The table lists the density, mean nearest-neighbour distance and formation energy of 16 crystals that contain phosphorus, calculated with r2SCAN in VASP.

| crystal | density (g/cm³) | mean nearest-neighbour distance (Å) | formation energy (eV/atom) |
|---|---|---|---|
| YP6 (Pm-3m) | 2.6 | 2.3212 | 0.97 |
| AlGaAsP (P3m1) | 3.9 | 2.3930 | -0.58 |
| AlGa4P3N2 (R3m) | 4.3 | 2.1287 | -0.45 |
| AlSbPN (R3m) | 4.4 | 2.1291 | -0.08 |
| AlIn2AsP2 (Imm2) | 4.4 | 2.4438 | -0.48 |
| SrSbP (P4/nmm) | 4.6 | 2.6570 | -0.82 |
| In2B2AsP3 (R3m) | 4.6 | 2.1826 | 0.09 |
| In7Sb3P4 (R3m) | 5.2 | 2.6266 | -0.25 |
| In4SbAsP2 (R3m) | 5.2 | 2.6096 | -0.30 |
| In3As2P (P3m1) | 5.3 | 2.5993 | -0.38 |
| Ga3In3As5P (P1) | 5.3 | 2.4797 | -0.40 |
| KPbP (Imma) | 5.5 | 3.1900 | -0.13 |
| Ga3SbP2 (P2/m) | 5.7 | 2.5962 | 0.07 |
| In2AsP (Imm2) | 6.4 | 2.7592 | -0.11 |
| Mn3Fe3SbP2 (P-6) | 7.5 | 2.3564 | -0.31 |
| Mo3As2P (P-62c) | 8.3 | 2.5110 | -0.40 |

The formation energy ranges from -0.82 eV/atom for SrSbP to 0.97 eV/atom for YP6. The density and the formation energy show no clear relation in this table.